The maximum atomic spin moment, density of states near the Fermi level and distance to the site's neighbours of point defects in crystals that contain chlorine

Here we look at 7 point defects in crystals that contain chlorine. For each one, the table gives the maximum atomic spin moment, density of states near the Fermi level and distance to the site's neighbours as calculated with PBEsol using VASP 6.6.1.

\begin{tabular}{lrrrrr}
\hline
crystal & crystal structure & defect & max. spin moment of an atom (μB) & DOS within 0.4 eV of the Fermi level (states/eV per atom) & mean distance to neighbours (Å) \\
\hline
RbKWCl6 & F-43m & V-doped, cell of 36 atoms & 1.78 & 0.721 & 2.36 \\
VClO & – & 25\% S, sheet & 1.76 & 0.666 & 2.20 \\
CsCoCl3 & P6\_3/mmc & Fe-doped, cell of 30 atoms & 3.61 & 0.650 & 2.40 \\
Fe2AsCl & – & 25\% Te, sheet & 2.24 & 0.621 & 2.50 \\
Cs2TiPCl & P-6m2 & Se-doped, cell of 35 atoms & 1.39 & 0.576 & 2.57 \\
TiHClO & Pmm2 & 25\% Te & 0.95 & 0.461 & 2.49 \\
Sr3Fe2Cl2O5 & I4/mmm & 25\% Te & 3.04 & 0.347 & 3.17 \\
\hline
\end{tabular}

One trend stands out: when the density of states near the Fermi level is higher, the distance to the site's neighbours is in most cases smaller. Looking closely, V-doped RbKWCl6 and VClO with 25% S do not fit the pattern. The density of states near the Fermi level is 0.721 states/eV per atom for V-doped RbKWCl6 and 0.666 states/eV per atom for VClO with 25% S, while the distance to the site's neighbours is 2.36 Å for V-doped RbKWCl6 and 2.20 Å for VClO with 25% S, so the distance to the site's neighbours of V-doped RbKWCl6 is larger. Here is another way to group the data. Taking only the 3 crystals that contain oxygen, the mean density of states near the Fermi level is 0.491 states/eV per atom. All the others give 0.642 states/eV per atom.